# Band gaps of crystals of space group R3

For 8 crystals of space group R3, we calculated the band gaps with r2SCAN, using GPAW 26.7.0. The results are collected in the following table. The atomic positions and cell shapes were relaxed with PBE first. The mean atomic mass is taken from the formula of each crystal rather than from the calculations.

```
crystal    mean atomic mass (u)  band gap (eV)
CrFe3O6                   31.55          0.981
Co3NiSi4                  43.48          0.000
LuAl2GaO6                 39.47          4.311
Ga4Ni3Pt                  81.26          0.000
ScMn2BiO6                 45.98          0.150
Mg2GeSnO6                 33.59          3.630
InCuSn2O6                 51.18          0.000
AlGaIn2O6                 42.23          2.611
```

On the whole, a larger band gap tends to come with a lower mean atomic mass. An exception: LuAl2GaO6 has a band gap of 4.311 eV and CrFe3O6 one of 0.981 eV, so the band gap of LuAl2GaO6 is larger. Even so, the mean atomic mass of LuAl2GaO6 (39.47 u) is higher than that of CrFe3O6 (31.55 u). Not all of these crystals may be possible to make, and calculations of this kind can't tell us which. Some exist only on paper.